Computed volume per atom and formation energy for crystals that contain copper

For 9 crystals that contain copper, the volume per atom and formation energy were calculated with SevenNet-l3i5. The calculations were performed with SevenNet 0.13.0, and the results are collected in the table. The mean atomic mass is given for reference and is derived from the chemical formula alone.

```
crystal	structure	mean atomic mass (u)	volume per atom (Å³)	formation energy (eV/atom)
AlNiCu2	Heusler	53.19	12.01	-0.2177
LaInCu2	Heusler	95.21	20.41	-0.2925
Sr2CuO4	I4/mmm	43.25	13.56	-1.7930
Al3Cu3Ru2	P-6m2	59.22	14.68	-0.1631
InCuAgSn	Pmn2_1	101.24	21.02	0.0579
NiCu	CsCl type	61.12	11.06	0.0545
FeCu2MoSb2	P4mm	87.07	16.63	0.2627
La2CuO4	I4/mmm	57.91	14.58	-2.6492
CdCuO2	R3m	51.99	14.31	-0.6269
```

The volume per atom is largest for InCuAgSn (21.02 Å³) and smallest for NiCu (11.06 Å³). The mean atomic masses and volumes per atom in the table are broadly correlated: crystals with a higher mean atomic mass mostly show a larger volume per atom. One deviation from the trend is found when NiCu is compared with CdCuO2: with a higher mean atomic mass (61.12 u against 51.99 u), NiCu nevertheless has a volume per atom that is smaller (11.06 Å³ against 14.31 Å³).